# Cadmium-doped crystals: change in volume per atom, substitution energy, distance to the site's neighbours and maximum atomic spin moment

The table lists the change in volume per atom, substitution energy, distance to the site's neighbours and maximum atomic spin moment of 10 cadmium-doped crystals, calculated with PBE in the unnamed plane-wave code.

| crystal | crystal structure | defect | change in volume (%) | substitution energy (eV) | mean distance to neighbours (Å) | max. spin moment of an atom (μB) |
|---|---|---|---|---|---|---|
| GaBO3 | R-3c | Cd-doped, cell of 40 atoms | 4.90 | 8.11 | 2.05 | 0.19 |
| CrFeO3 | R-3 | Cd-doped, cell of 40 atoms | 1.80 | 0.89 | 2.13 | 3.51 |
| Ga2MoO6 | P4_2/mnm | Cd-doped, cell of 36 atoms | 4.29 | 3.33 | 2.24 | 0.37 |
| Sc3GaO6 | R-3 | Cd-doped, cell of 40 atoms | 2.08 | 8.06 | 2.25 | 0.09 |
| Al2GaInO6 | Cm | Cd-doped, cell of 30 atoms | 4.92 | 6.03 | 2.30 | 0.14 |
| YInN2 | Imm2 | Cd-doped, cell of 32 atoms | -0.34 | 5.38 | 2.47 | 0.13 |
| AlGaFeCo | P4mm | Cd-doped, cell of 32 atoms | 1.85 | 1.96 | 2.58 | 0.76 |
| MnZn | CsCl type | Cd-doped, cell of 32 atoms | 1.84 | 0.74 | 2.71 | 3.36 |
| Mn3PdTe4 | C2/m | Cd-doped, cell of 32 atoms | 1.98 | 0.20 | 3.01 | 3.96 |
| EuY2Se4 | I-42d | Cd-doped, cell of 28 atoms | 0.64 | 3.42 | 3.11 | 6.65 |

Crystals with a higher substitution energy mostly have a smaller maximum atomic spin moment. Cd-doped EuY2Se4 and Cd-doped MnZn run counter to this tendency. The substitution energy of Cd-doped EuY2Se4 (3.42 eV) exceeds that of Cd-doped MnZn (0.74 eV), whereas the maximum atomic spin moment of Cd-doped EuY2Se4 (6.65 μB) is larger than that of Cd-doped MnZn (3.36 μB).